Maximum gap near the Fermi level and substitution energy for a set of point defects in crystals that contain indium

The maximum gap near the Fermi level and substitution energy listed here for 14 point defects in crystals that contain indium are calculated values. We obtained them with r2SCAN+rVV10 in the unnamed code.

| crystal | crystal structure | defect | max. gap near the Fermi level (eV) | substitution energy (eV) |
|---|---|---|---|---|
| ScInO3 | R3c | Ce-doped, cell of 40 atoms | 3.486 | −4.076 |
| ScGa2InO6 | R3 | Ge-doped, cell of 40 atoms | 3.108 | 7.205 |
| In2Si2O7 | C2/m | Ag-doped, cell of 33 atoms | 2.255 | 5.935 |
| InGaZnO4 | R3m | Re-doped, cell of 28 atoms | 1.925 | 5.382 |
| In2O3 | R-3c | Zr-doped, cell of 30 atoms | 1.808 | −3.992 |
| Mg2InAgTe4 | I-42m | Cd-doped, cell of 40 atoms | 1.630 | 0.935 |
| InS | Pnnm | Ga-doped, cell of 32 atoms | 1.498 | 0.127 |
| Ga3InP4 | Amm2 | Zn-doped, cell of 32 atoms | 1.433 | 0.479 |
| InSe | R3m | Ga-doped, cell of 28 atoms | 0.685 | 3.266 |
| InP | zinc blende | Ru-doped, cell of 32 atoms | 0.668 | 1.885 |
| InAgO2 | R-3m | Pb-doped, cell of 28 atoms | 0.654 | 2.504 |
| CuInS2 | I-42d | Bi-doped, cell of 32 atoms | 0.581 | 1.774 |
| In3AgP2Se2 | P-4m2 | Cd-doped, cell of 32 atoms | 0.556 | 0.865 |
| In4CuAg3Te8 | P-4 | Sb-doped, cell of 32 atoms | 0.381 | 1.062 |

Ce-doped ScInO3 has the largest maximum gap near the Fermi level in the table, at 3.486 eV. The smallest maximum gap near the Fermi level belongs to Sb-doped In4CuAg3Te8, at 0.381 eV. Knowing the substitution energy of a crystal in this table tells you little about its maximum gap near the Fermi level. On average, the maximum gap near the Fermi level is 2.206 eV for the 6 crystals that contain oxygen, and 0.929 eV for the rest. Keep in mind that the defects are neutral and that their energies refer to exchange of atoms with the pure elements.